For 10 crystals that contain platinum, the density of states near the Fermi level and density were obtained from PBE calculations carried out with VASP, and the results are collected in the following table.

```
crystal       structure  DOS within 0.2 eV of the Fermi level (states/eV per atom)  density (g/cm³)
NiPtRu2            P3m1                                                        1.3            13.84
Co2PtRh            R-3m                                                        1.2            13.03
Co2Cu2Pt            R3m                                                        1.0            11.60
V2NiPt3Si2           Pm                                                        0.8            11.77
InPt6As          P4/mmm                                                        0.7            17.33
SrPt2       cubic Laves                                                        0.7            12.97
TaAl2Pt          I4/mmm                                                        0.6            11.20
VPtSi             P-62m                                                        0.6            10.54
PtWS4               I-4                                                        0.5             5.10
NiPt3Si4             Pm                                                        0.3            10.76
```

As a rule, those crystals whose density of states near the Fermi level is higher also have a density that is higher. Not every pair follows the trend. Co2Cu2Pt, whose density of states near the Fermi level is higher than that of InPt6As (1.0 states/eV per atom versus 0.7 states/eV per atom), has a density of 11.60 g/cm³, which is lower than the 17.33 g/cm³ found for InPt6As. At the upper end of the range of densities of states near the Fermi level stands NiPtRu2 with 1.3 states/eV per atom, and at the lower end NiPt3Si4 with 0.3 states/eV per atom.